In this example, MACE and MACE-MPA-0 were used to calculate the bulk modulus, maximum zone-centre phonon frequency without LO shift and transverse speed of sound for 7 crystals that contain zirconium, and the results are collected in the table below. The mean atomic mass in the table is not a calculated result. It follows directly from the chemical formula. One caution: a calculation like this cannot show that all of these crystals can be made, and some of them exist only on paper.

| crystal | structure | bulk modulus (GPa) | max. phonon at Γ, no LO shift (cm⁻¹) | mean atomic mass (u) | transverse speed of sound (km/s) |
|---|---|---|---|---|---|
| Zr2HfNb2N5 | R3m | 279 | 482.6 | 62 | 3.5 |
| Zr3Ti2N5 | C2/m | 248 | 550.4 | 44 | 4.4 |
| ZrW5N6 | C2/m | 338 | 654.1 | 91 | 2.6 |
| Zr3Si3N8 | R3 | 128 | 696.3 | 34 | 3.7 |
| Zr6HfGeO16 | C2 | 176 | 722.2 | 44 | 2.4 |
| La2ZrTiO7 | Cmc2_1 | 116 | 850.6 | 48 | 2.8 |
| ZrZnB2O6 | R-3 | 136 | 1164.6 | 27 | 3.7 |

A quick scan shows that the maximum zone-centre phonon frequency without LO shift ranges from 482.6 cm⁻¹ for Zr2HfNb2N5 up to 1164.6 cm⁻¹ for ZrZnB2O6. Next, compare bulk modulus and maximum zone-centre phonon frequency without LO shift. In this table, a higher bulk modulus usually goes along with a lower maximum zone-centre phonon frequency without LO shift. Looking closely, ZrW5N6 and Zr2HfNb2N5 do not fit the pattern. The bulk modulus is 338 GPa for ZrW5N6 and 279 GPa for Zr2HfNb2N5, while the maximum zone-centre phonon frequency without LO shift is 654.1 cm⁻¹ for ZrW5N6 and 482.6 cm⁻¹ for Zr2HfNb2N5, so the maximum zone-centre phonon frequency without LO shift of ZrW5N6 is higher. Splitting the table into two groups helps. Those that contain oxygen, 3 crystals in all, average 912.5 cm⁻¹ in maximum zone-centre phonon frequency without LO shift, compared with 595.9 cm⁻¹ for the rest.